The following mean nearest-neighbour distance, maximum zone-centre phonon frequency without LO shift and minimum optical phonon frequency of 11 crystals that contain indium were calculated with SIESTA at the WC level.

| crystal | structure | mean nearest-neighbour distance (Å) | max. phonon at Γ, no LO shift (cm⁻¹) | min. optical phonon at Γ (cm⁻¹) |
|---|---|---|---|---|
| Al2InCuO4 | P-6m2 | 1.9440 | 792.8 | 54 |
| ScInN2 | R3m | 2.1085 | 585.8 | 104 |
| In2O | Pn-3m | 2.2054 | 320.0 | −87 |
| In2AsP | R3m | 2.5879 | 303.2 | 46 |
| GaInSbP | Pmm2 | 2.5385 | 302.7 | 51 |
| InSe | Pnnm | 2.6777 | 224.4 | 34 |
| In2AgAsSe2 | I-4m2 | 2.6330 | 221.8 | 28 |
| GaIn3Sb4 | Pmm2 | 2.7555 | 204.2 | 35 |
| NaIn3 | Cu3Au type | 3.2865 | 176.2 | 64 |
| InTe | Pnnm | 2.9356 | 171.4 | 23 |
| In3Sn | C2/m | 3.2680 | 112.5 | 20 |

Where the mean nearest-neighbour distance is larger, the maximum zone-centre phonon frequency without LO shift is mostly lower. The tendency does not hold for In2AsP and GaInSbP. With a larger mean nearest-neighbour distance (2.5879 Å against 2.5385 Å), In2AsP still has a higher maximum zone-centre phonon frequency without LO shift (303.2 cm⁻¹ against 302.7 cm⁻¹). In the phonon frequencies listed here, a negative value stands for an imaginary frequency. Such a mode shows that the structure is unstable as given.